Crystals of three elements: mean nearest-neighbour distance and density

We report the mean nearest-neighbour distance and density of 16 crystals of three elements. The values were obtained from SevenNet-l3i5 calculations in SevenNet 0.13.0. The column for mean atomic mass is derived from the formula, not from the calculations.

| crystal | structure | mean atomic mass (u) | mean nearest-neighbour distance (Å) | density (g/cm³) |
|---|---|---|---|---|
| HfSiO4 | Pmma | 45.1 | 1.73 | 3.246 |
| Al2BN3 | Immm | 17.8 | 1.88 | 3.990 |
| ScSbO4 | I-4 | 38.5 | 1.90 | 2.348 |
| Cu3Sn4O12 | Im-3 | 45.1 | 1.94 | 6.255 |
| Nb3VN4 | P-6m2 | 48.2 | 2.18 | 7.649 |
| Nb3S2O2 | Pm | 53.5 | 2.24 | 5.092 |
| BiOF | R-3m | 81.3 | 2.35 | 8.459 |
| MgCo6Ge6 | P6/mmm | 62.6 | 2.45 | 7.871 |
| LaAlS3 | cubic perovskite | 52.4 | 2.54 | 4.237 |
| ZnSnAs2 | R3m | 83.5 | 2.54 | 5.264 |
| VNiSb | half-Heusler | 77.1 | 2.56 | 7.475 |
| CaPd2Si2 | I4/mmm | 61.8 | 2.59 | 5.788 |
| ZrTiSe4 | P-4m2 | 75.8 | 2.64 | 5.397 |
| AlCuRu2 | I-4m2 | 73.2 | 2.67 | 8.938 |
| In2SbP | R-3m | 95.6 | 2.85 | 6.337 |
| AgSnBi | R-3m | 145.2 | 2.87 | 7.954 |

On the whole, the mean nearest-neighbour distance and the mean atomic mass rise together, with a larger mean nearest-neighbour distance mostly matching a higher mean atomic mass. A departure from this pattern appears for CaPd2Si2 and BiOF. The mean nearest-neighbour distance is larger for CaPd2Si2 (2.59 Å) than for BiOF (2.35 Å), yet the mean atomic mass is lower for CaPd2Si2 (61.8 u) than for BiOF (81.3 u).

The same kind of deviation occurs for AlCuRu2 and ZnSnAs2. AlCuRu2 shows the larger mean nearest-neighbour distance of the two, 2.67 Å compared with 2.54 Å. Its mean atomic mass is still lower than that of ZnSnAs2, 73.2 u compared with 83.5 u. The mean nearest-neighbour distance is largest for AgSnBi and smallest for HfSiO4.